**Films with (010) faces: mean nearest-neighbour distance and surface energy**

Calculations with rigid-ion Morse in LAMMPS 22 Jul 2025 were performed for 15 films with (010) faces, and the resulting mean nearest-neighbour distance and surface energy are collected in the table below.

| crystal | crystal structure | film | mean nearest-neighbour distance (Å) | surface energy (J/m²) |
|---|---|---|---|---|
| Al2O3(010) | Pbcn | 9.6 Å | 1.8005 | 3.15 |
| ZrO2(010) | Pca2_1 | 15.3 Å | 2.1059 | 2.89 |
| MgZnO2(010) | C2/m | 4.5 Å | 2.0485 | 2.02 |
| GeSnO4(010) | P2_1/c | 4.9 Å | 1.8005 | 1.99 |
| SnO2(010) | Pbcn | 8.7 Å | 1.9776 | 1.94 |
| SiGeO4(010) | Cmmm | 15.5 Å | 1.7936 | 1.89 |
| ZrTiO4(010) | P2_12_12 | 5.1 Å | 1.9101 | 1.83 |
| TiSiO4(010) | Cmmm | 15.7 Å | 1.8116 | 1.72 |
| SrCa4O5(010) | C2/m | 6.8 Å | 2.3517 | 1.35 |
| SrCa3O4(010) | C2/m | 5.2 Å | 2.3756 | 1.34 |
| MgZn2O3(010) | Imm2 | 14.7 Å | 1.9443 | 1.28 |
| Li2TiO3(010) | Immm | 5.9 Å | 1.9382 | 1.26 |
| Mg3Zn2O5(010) | Immm | 4.3 Å | 2.0968 | 1.05 |
| Li2O(010) | Pnma | 9.3 Å | 1.9497 | 0.97 |
| Zn2SnO4(010) | Pbam | 14.6 Å | 1.9561 | 0.94 |

The values of the surface energy and of the mean nearest-neighbour distance show no evident relation to each other in this table. Al2O3(010) is found to have the highest surface energy in the table (3.15 J/m²), while Zn2SnO4(010) has the lowest (0.94 J/m²).